We ran HSE06@PBE calculations in GPAW 26.7.0 on 10 point defects in crystals that contain oxygen and collected their gap between filled and empty levels and maximum atomic spin moment in the table below. We did not relax the structures again here. They come from an earlier relaxation with PBE.

| crystal | crystal structure | defect | gap between filled and empty levels (eV) | max. spin moment of an atom (μB) |
|---|---|---|---|---|
| GaBO3 | R-3c | 4.17% N | 3.510 | 0.295 |
| MgCO3 | R-3c | Li interstitial, cell of 41 atoms | 2.952 | 0.244 |
| Si2GeO6 | C2 | 16.7% N | 2.655 | 0.299 |
| CaCdH4O4 | – | H vacancy (site 1 of 2), sheet, cell of 19 atoms | 2.339 | 0.455 |
| NaMgBO3 | C2/c | Si-doped, cell of 36 atoms | 2.285 | 0.238 |
| HgSO4 | – | Au-doped, sheet, cell of 24 atoms | 1.934 | 0.450 |
| ZrO2 | P4_2/nmc | 6.25% N | 1.655 | 0.229 |
| HfSiO4 | I4_1/amd | Sb-doped, cell of 48 atoms | 1.501 | 0.182 |
| SnO2 | Cmmm | 6.25% P, −2.4% biaxial strain in the (110) plane | 1.259 | 0.329 |
| SiGeO4 | Cc | Ge vacancy (site 1 of 2), cell of 23 atoms | 1.243 | 0.568 |

We see no clear connection between the gap between filled and empty levels and the maximum atomic spin moment in these crystals. Although SnO2 with 6.25% P and the Ge vacancy in SiGeO4 are close in gap between filled and empty levels (1.259 eV and 1.243 eV), they are well apart in maximum atomic spin moment (0.329 μB and 0.568 μB). Of all the entries, the Ge vacancy in SiGeO4 has the largest maximum atomic spin moment, at 0.568 μB, and Sb-doped HfSiO4 has the smallest, at 0.182 μB.